## Density of states near the Fermi level and mean nearest-neighbour distance computed for a set of crystals of two elements

This table gives computed density of states near the Fermi level and mean nearest-neighbour distance for 10 crystals of two elements. The calculations used PBE+D3 as implemented in CP2K 2026.2.

<table>
<tr><th>crystal</th><th>DOS within 0.2 eV of the Fermi level (states/eV per atom)</th><th>mean nearest-neighbour distance (Å)</th></tr>
<tr><td>SiC (rock salt)</td><td>0.14</td><td>2.0174</td></tr>
<tr><td>BP (NiAs type)</td><td>0.26</td><td>2.1611</td></tr>
<tr><td>GaN (WC type)</td><td>0.28</td><td>2.1781</td></tr>
<tr><td>Ge2Sn (C2/m)</td><td>0.06</td><td>2.5591</td></tr>
<tr><td>LuS (rock salt)</td><td>0.41</td><td>2.6677</td></tr>
<tr><td>BaAl4 (I4/mmm)</td><td>0.26</td><td>2.8546</td></tr>
<tr><td>Li3Pb (Fm-3m)</td><td>0.30</td><td>2.8786</td></tr>
<tr><td>SrIn3 (P6_3/mmc)</td><td>0.61</td><td>3.2307</td></tr>
<tr><td>SrTl (CsCl type)</td><td>0.57</td><td>3.5368</td></tr>
<tr><td>BaHg (CsCl type)</td><td>0.70</td><td>3.5899</td></tr>
</table>

A larger mean nearest-neighbour distance usually goes with a higher density of states near the Fermi level in this set. Ge2Sn and BP run against this trend. Ge2Sn has the larger mean nearest-neighbour distance (2.5591 Å against 2.1611 Å). Yet its density of states near the Fermi level is lower (0.06 states/eV per atom against 0.26 states/eV per atom).